This memo reports the band gap, lattice parameter a and maximum zone-centre phonon frequency without LO shift of 6 crystals of space group Im-3. All values were calculated with r2SCAN using the unnamed plane-wave code.

| crystal | band gap (eV) | a (Å) | max. phonon at Γ, no LO shift (cm⁻¹) |
|---|---|---|---|
| NiSb3 | 0.000 | 9.1864 | 218.8 |
| CoSb3 | 0.432 | 9.0559 | 267.9 |
| FeSb3 | 0.000 | 9.1699 | 267.8 |
| IrSb3 | 0.358 | 9.3271 | 210.3 |
| RhSb3 | 0.000 | 9.3109 | 226.8 |
| CeRu4P12 | 0.320 | 8.0608 | 423.8 |

No clear relation between maximum zone-centre phonon frequency without LO shift and band gap is apparent in this table. Despite closely similar values of maximum zone-centre phonon frequency without LO shift (267.9 cm⁻¹ for CoSb3, 267.8 cm⁻¹ for FeSb3), the band gap is 0.432 eV for CoSb3 and 0.000 eV for FeSb3. Where only one element changes, moving down a group of the periodic table, the band gap does not change in one direction throughout: CoSb3 0.432 eV, RhSb3 0.000 eV, IrSb3 0.358 eV.